Crystals of space group Pm-3m: density and mean nearest-neighbour distance

This table holds density and mean nearest-neighbour distance of 8 crystals of space group Pm-3m. None of it is measured. I calculated everything with PBEsol in GPAW. I took the mean atomic mass from the formula, not from the calculations.

```
crystal,density (g/cm³),mean nearest-neighbour distance (Å),mean atomic mass (u)
NaLi3Cl4,2.15,2.6166,23.2
Ca3NF3,2.97,2.3741,27.3
Mg3NF3,3.21,2.1028,20.6
Be3NF3,3.35,1.8248,14.0
Y3AlN,4.86,2.5558,61.5
Se,6.07,2.7851,79.0
Te,6.82,3.1439,127.6
Hf3NbO8,9.92,2.1661,63.0
```

Crystals with a higher density mostly have a higher mean atomic mass too. Be3NF3 and NaLi3Cl4 go against this. Be3NF3 has the higher density (3.35 g/cm³ against 2.15 g/cm³), yet its mean atomic mass is lower: 14.0 u against 23.2 u. For NaLi3Cl4 the volume per atom is 17.9 Å³, for Be3NF3 only 6.9 Å³. This outweighs the heavier atoms of NaLi3Cl4, so NaLi3Cl4 ends up less dense, as density is mean atomic mass over volume per atom. Of all entries, Hf3NbO8 has the highest density (9.92 g/cm³) and NaLi3Cl4 the lowest (2.15 g/cm³).